The table lists the transverse speed of sound, bulk modulus and minimum optical phonon frequency of 14 crystals of three elements, calculated with LDA in VASP 6.6.1.

| crystal | transverse speed of sound (km/s) | bulk modulus (GPa) | min. optical phonon at Γ (cm⁻¹) |
|---|---|---|---|
| ZnHg2Te3 (Imm2) | 1.539 | 49 | 26.5 |
| ZnCdTe2 (P-4m2) | 1.788 | 50 | 43.8 |
| CoAgSb2 (P-3m1) | 2.100 | 111 | 94.2 |
| Mg3TeS2 (P3m1) | 2.321 | 51 | 43.1 |
| HfTi2Fe (P4/mmm) | 2.533 | 151 | 131.3 |
| SnSiO4 (Pc) | 2.556 | 35 | 50.3 |
| NaAsF4 (R-3m) | 2.652 | 75 | -178.3 |
| HfMoSi2 (Pmm2) | 2.922 | 175 | 145.4 |
| NaMoS3 (cubic perovskite) | 3.007 | 97 | -58.5 |
| Mg4HgO5 (Immm) | 3.579 | 164 | -84.4 |
| NiRuSi2 (P2_1) | 3.746 | 241 | 144.4 |
| Sc2ZnO4 (spinel) | 4.190 | 176 | 109.8 |
| Ca2MgO3 (P-3m1) | 4.985 | 140 | 172.1 |
| ScAlO3 (R-3) | 5.083 | 223 | 242.4 |

The bulk modulus ranges from 35 GPa for SnSiO4 to 241 GPa for NiRuSi2. Where the bulk modulus is higher, the transverse speed of sound is mostly higher too.

A counterexample is CoAgSb2, whose bulk modulus of 111 GPa is higher than the 35 GPa of SnSiO4, while its transverse speed of sound, 2.100 km/s, is lower than the 2.556 km/s found for SnSiO4. HfTi2Fe and NaMoS3 form another exception. Although the bulk modulus of HfTi2Fe is higher (151 GPa against 97 GPa), its transverse speed of sound is lower (2.533 km/s against 3.007 km/s). Averaged over the 3 crystals that contain tellurium, the bulk modulus is 50 GPa, against 144 GPa for the rest. Imaginary phonon frequencies are listed in the table as negative values. Where they occur, the structure is not stable in the given form.